Results for sheets that contain tellurium: electron affinity, ionisation energy and minimum direct gap

With VASP, the electron affinity, ionisation energy and minimum direct gap were computed at the r2SCAN level for 9 sheets that contain tellurium, which are collected in the following table. These calculations were performed on structures that had already been relaxed at the r2SCAN+rVV10 level.

| crystal | form | electron affinity (eV) | ionisation energy (eV) | minimum direct gap (eV) |
|---|---|---|---|---|
| SnTe | 2 layers | 3.51 | 4.143 | 0.63 |
| WTe2 | 2 layers | 3.69 | 4.807 | 1.12 |
| WMoTe4 | 3 layers | 3.79 | 4.935 | 1.14 |
| MoTe4Br | 2 layers | 3.97 | 5.134 | 1.17 |
| GeBi2Te4 | 2 layers | 4.18 | 5.074 | 0.97 |
| SnSb2Te4 | 2 layers | 4.19 | 4.747 | 0.56 |
| PbSb2Te4 | 2 layers | 4.25 | 4.888 | 0.64 |
| SnBiSbTe4 | 2 layers | 4.26 | 4.892 | 0.63 |
| Sb4Te3Se3 | single layer | 4.71 | 5.129 | 0.67 |

- The highest ionisation energy in the table is found for MoTe4Br (5.134 eV), the lowest for SnTe (4.143 eV).
- A tendency is seen for the minimum direct gap to be larger where the ionisation energy is higher.
- An exception to this tendency is SnBiSbTe4: its ionisation energy is higher than that of WTe2 (4.892 eV against 4.807 eV), yet its minimum direct gap is smaller (0.63 eV against 1.12 eV).
- The average ionisation energy differs between the 3 crystals that contain tin (4.594 eV) and the rest of the table (4.995 eV).